Crystals of space group P4/mmm: calculated density of states near the Fermi level and volume per atom

For 10 crystals of space group P4/mmm, the density of states near the Fermi level and volume per atom were calculated with PBE using GPAW, and the values are given below.

```
crystal,DOS within 0.2 eV of the Fermi level (states/eV per atom),volume per atom (Å³)
FeCo3,1.059,11.23
La2AlCu,0.873,26.08
TiTaGe2,0.810,16.41
CoIrSi2,0.789,12.14
AlCo2Mo,0.510,12.28
GaSb,0.472,24.17
NaInSe,0.338,31.81
Al4CuAg,0.331,17.97
Zn2PdPt,0.319,14.50
CoPdSi4,0.234,14.50
```

The volume per atom ranges from 11.23 Å³ for FeCo3 to 31.81 Å³ for NaInSe. No consistent trend of the density of states near the Fermi level with the volume per atom could be identified in the table. Among the crystals, 4 contain cobalt. Their mean volume per atom is 12.54 Å³, against 21.82 Å³ for the remainder.